Density and lattice parameter a of crystals of space group P4mm that contain oxygen

The density and lattice parameter a of 14 crystals of space group P4mm that contain oxygen were calculated with SevenNet-0+D3(BJ), using SevenNet 0.13.0, and are given in the table.

| crystal | density (g/cm³) | a (Å) |
|---|---|---|
| SrTaNO2 | 7.818 | 4.0158 |
| PbZrO3 | 7.725 | 4.1594 |
| BaTi2PbO6 | 6.992 | 3.9621 |
| Ba2ZrTiO6 | 5.974 | 5.7907 |
| BaTiO3 | 5.907 | 3.9863 |
| MgZnSn2O4 | 5.808 | 3.8519 |
| K2TaNbO6 | 5.685 | 5.6759 |
| SrZrI2O2 | 5.683 | 3.8452 |
| MgSn5O6 | 5.651 | 3.8425 |
| BaSrTi2O6 | 5.514 | 3.9534 |
| NaNbSb2O6 | 5.157 | 3.9164 |
| SrTiO3 | 5.065 | 3.9156 |
| KNbSb2O6 | 4.793 | 3.8252 |
| CaTiO3 | 3.841 | 3.8383 |

On the whole, lattice parameter a follows density: the higher the density, the larger the lattice parameter a, with exceptions. BaTi2PbO6 and K2TaNbO6 go against this: BaTi2PbO6 has the higher density (6.992 g/cm³ against 5.685 g/cm³) but the smaller lattice parameter a (3.9621 Å against 5.6759 Å). Likewise, SrTaNO2 has a higher density than Ba2ZrTiO6 (7.818 g/cm³ vs. 5.974 g/cm³) but a smaller lattice parameter a (4.0158 Å vs. 5.7907 Å). Lattice parameter a increases steadily down the group (CaTiO3 3.8383 Å, SrTiO3 3.9156 Å, BaTiO3 3.9863 Å).

Whether each crystal can be made is not shown by calculations of this kind, and some are known only on paper.